For 11 tantalum-doped crystals, we calculated the maximum gap near the Fermi level and substitution energy with PBE, using Quantum ESPRESSO 7.5. The results are given below.

```
crystal,crystal structure,defect,max. gap near the Fermi level (eV),substitution energy (eV)
Zr3HfO8,Amm2,"Ta-doped, cell of 24 atoms",3.86,3.37
Sr2TiPbO6,P4mm,"Ta-doped, cell of 40 atoms",0.38,-0.18
Li2TiWO6,R3,"Ta-doped, cell of 40 atoms",2.95,0.02
ZrTi2Pb3O9,Cmm2,"Ta-doped, cell of 30 atoms",2.54,1.23
HfTiO4,I-4m2,"Ta-doped, cell of 30 atoms",2.71,0.66
NbBiO4,P2/c,"Ta-doped, cell of 24 atoms",2.33,-0.57
Ba2SrTi3O9,Cm,"Ta-doped, cell of 30 atoms",2.09,0.48
K2NbBiO6,Fm-3m,"Ta-doped, cell of 40 atoms",0.92,-0.62
Hf3TiO8,I-42m,"Ta-doped, cell of 24 atoms",3.18,3.41
BaTiO3,R3m,"Ta-doped, cell of 35 atoms",2.09,0.65
ZrSiO4,I-4m2,"Ta-doped, −3.6% biaxial strain in the (001) plane, cell of 30 atoms",3.03,3.07
```

Where the maximum gap near the Fermi level is larger, the substitution energy is usually higher too. The trend does not hold for Ta-doped Li2TiWO6 and Ta-doped ZrTi2Pb3O9. Although the maximum gap near the Fermi level of Ta-doped Li2TiWO6 is larger (2.95 eV compared with 2.54 eV), its substitution energy is lower, at 0.02 eV against 1.23 eV. Separating the 3 crystals that contain hafnium from the rest gives a mean maximum gap near the Fermi level of 3.25 eV for this group and 2.04 eV for the remainder. Defect energies are for neutral defects, with atoms exchanged with the pure elements.